# Elastic constant C44, maximum zone-centre phonon frequency without LO shift and longitudinal speed of sound computed for crystals of four elements

I calculated the elastic constant C44, maximum zone-centre phonon frequency without LO shift and longitudinal speed of sound of 14 crystals of four elements with PET-OMAD-S, using UPET 0.3.1, and the values are collected in the table below.

| crystal | structure | C44 (GPa) | max. phonon at Γ, no LO shift (cm⁻¹) | longitudinal speed of sound (km/s) |
|---|---|---|---|---|
| SrCuAuGe2 | I-4m2 | 7.2 | 212 | 3.5 |
| Ba2CuBrO2 | R-3m | 10.7 | 640 | 3.5 |
| MgIn4CdSe8 | F-43m | 12.8 | 236 | 3.6 |
| ZnInSbTe | R3m | 20.2 | 188 | 3.6 |
| In2AgAsSe2 | I-4m2 | 24.2 | 215 | 3.6 |
| Ga3InB2Sb6 | P3m1 | 24.4 | 516 | 4.0 |
| InBSbAs | R3m | 31.9 | 587 | 4.4 |
| AlCdPS | R3m | 26.0 | 420 | 5.4 |
| Al2GaAs2N | I-4m2 | 60.2 | 459 | 5.8 |
| ZrTiTaAl5 | P4/mmm | 83.8 | 314 | 5.9 |
| Ba2YTaO6 | Fm-3m | 62.8 | 806 | 5.9 |
| Ta2NbCN2 | P-6m2 | 163.2 | 654 | 6.5 |
| Hf2TiNb2N5 | I4mm | 104.0 | 659 | 6.8 |
| YScInN3 | P3m1 | 80.1 | 599 | 6.9 |

I get the highest elastic constant C44 for Ta2NbCN2 (163.2 GPa) and the lowest elastic constant C44 for SrCuAuGe2 (7.2 GPa). As far as I can see, elastic constant C44 and longitudinal speed of sound tend to rise together here. I'd point out Ta2NbCN2 and YScInN3 as a counterexample. Ta2NbCN2 has an elastic constant C44 of 163.2 GPa and YScInN3 one of 80.1 GPa, while their longitudinal speeds of sound are 6.5 km/s and 6.9 km/s, so the longitudinal speed of sound of Ta2NbCN2 is lower. For the 4 crystals that contain nitrogen I get a mean elastic constant C44 of 101.9 GPa, against 30.4 GPa for all the others. One caveat: calculations of this sort cannot confirm that every crystal here can be made, and some are only known on paper.